For this entry we calculated the volume per atom and minimum direct gap of 6 crystals of space group P6_3mc, using rVV10 as implemented in Quantum ESPRESSO 7.5. No calculation is needed for the mean atomic mass: it follows from the chemical formula.

| crystal | volume per atom (Å³) | minimum direct gap (eV) | mean atomic mass (u) |
|---|---|---|---|
| ZnS | 20.3 | 1.8 | 49 |
| MgS | 23.0 | 3.3 | 28 |
| MoTe2 | 27.0 | 0.9 | 117 |
| PbCl2 | 28.8 | 3.5 | 93 |
| PbBr2 | 35.4 | 2.2 | 122 |
| PbI2 | 42.6 | 2.0 | 154 |

No crystal in the table has a volume per atom above that of PbI2 (42.6 Å³) or below that of ZnS (20.3 Å³). The volume per atom and the mean atomic mass mostly rise together here, with a few crystals out of step. An exception to watch for is MgS. Its volume per atom of 23.0 Å³ is above the 20.3 Å³ of ZnS, and still its mean atomic mass (28 u) is lower than that of ZnS (49 u).